### Calculated maximum atomic spin moment and density of states near the Fermi level of point defects in crystals that contain copper

Calculations with PBEsol, carried out in VASP, provided the maximum atomic spin moment and density of states near the Fermi level of the 12 point defects in crystals that contain copper given in the table.

| crystal | crystal structure | defect | max. spin moment of an atom (μB) | DOS within 0.4 eV of the Fermi level (states/eV per atom) |
|---|---|---|---|---|
| CoCu2 | I4/mmm | 10% Fe | 2.5 | 0.857 |
| Co5Cu | Pmn2_1 | 10% Fe | 2.4 | 1.019 |
| Co3Ni4Cu3 | P3m1 | 11.1% Fe | 2.6 | 0.936 |
| Cu3Ge | P-6m2 | 16.7% Fe | 2.7 | 0.475 |
| AlCoCu | P3m1 | 25% Pt | 1.0 | 0.843 |
| BeCu3O4 | P3m1 | 6.25% N | 0.4 | 0.806 |
| NiCuO4 | Imma | Co-doped, cell of 24 atoms | 0.0 | 0.591 |
| Cr4InCuSe8 | F-43m | Cl-doped, cell of 28 atoms | 3.0 | 0.279 |
| NbFeCo3Cu3 | P-4m2 | 16.7% Zn | 2.8 | 0.892 |
| NiCu8Pt3 | Pmmm | 12.5% Co | 1.9 | 0.736 |
| Co9Cu5 | P3m1 | 3.7% Fe | 2.5 | 0.887 |
| CoCuO4 | Cmmm | Zn-doped, cell of 24 atoms | 0.9 | 0.723 |

The maximum atomic spin moment does not follow the density of states near the Fermi level in any clear way for these crystals.